**Results for crystals of space group R-3m: density and volume per atom**

We calculated the density and volume per atom of 6 crystals of space group R-3m with AM05. The runs were done in VASP 6.6.1. The table below collects the results. The mean atomic mass column requires no calculation. The formula alone determines it.

```
crystal,density (g/cm³),volume per atom (Å³),mean atomic mass (u)
ZrWC2,11.058,11.23,74.77
AlCu,5.653,13.29,45.26
AlAg,6.935,16.14,67.43
AlAu,11.329,16.41,111.98
SiSn4,5.223,31.98,100.58
Bi,9.983,34.76,208.98
```

The volume per atom reaches its maximum of 34.76 Å³ for Bi. Its minimum, 11.23 Å³, belongs to ZrWC2. In most cases, the crystals with a larger volume per atom also have a higher mean atomic mass. An exception appears for AlCu and ZrWC2. Their volumes per atom are 13.29 Å³ and 11.23 Å³, so the volume per atom of AlCu is larger. Their mean atomic masses are 45.26 u and 74.77 u, so the mean atomic mass of AlCu is lower. Averaged over the 3 crystals that contain aluminium, the volume per atom is 15.28 Å³. The other crystals give a mean of 25.99 Å³. Along the series AlCu 13.29 Å³, AlAg 16.14 Å³, AlAu 16.41 Å³, one element moves down its group. The volume per atom rises at each step.